Elemental crystals: computed density and volume per atom

We calculated density and volume per atom for 17 elemental crystals with PBEsol in the unnamed plane-wave code, and the results are collected in the table below.

```
crystal  structure  density (g/cm³)  volume per atom (Å³)
Cs            R-3m              2.1                 107.3
Sr           Pm-3n              2.8                  52.5
Ca          P6/mmm              1.6                  41.2
Na             fcc              1.1                  36.1
Se             P-1              4.3                  30.4
Pb            C2/m             11.4                  30.1
Sn            R-3m              7.4                  26.6
S           P6/mmm              2.3                  22.9
Si         diamond              2.3                  20.1
Si           P-6m2              2.3                  20.0
V          diamond              4.4                  19.3
Ga           I-43d              6.5                  17.7
W              fcc             19.1                  16.0
V              hcp              6.4                  13.3
Fe        P6_3/mmc              7.6                  12.3
Ni            Cmce              8.6                  11.4
Co        P6_3/mmc              9.4                  10.4
```

- The highest density in the table belongs to W, at 19.1 g/cm³, and the lowest to Na, at 1.1 g/cm³.
- Sorting by density mostly sorts by volume per atom in reverse: crystals with a higher density generally show a smaller volume per atom.
- Pb goes against this: its density is higher than that of V (hcp) (11.4 g/cm³ against 6.4 g/cm³), yet its volume per atom is larger (30.1 Å³ against 13.3 Å³).
- Pb has the larger volume per atom, yet it is the denser of the two. The reason is that its atoms are heavier on average, 207 u against 51 u for V (hcp).
- The same kind of exception shows up for Se and S. Although Se has the higher density of the two (4.3 g/cm³ vs. 2.3 g/cm³), its volume per atom of 30.4 Å³ is larger than the 22.9 Å³ of S.
- Even with more room per atom, Se comes out denser than S. That is down to mean atomic mass: 79 u for Se versus 32 u for S.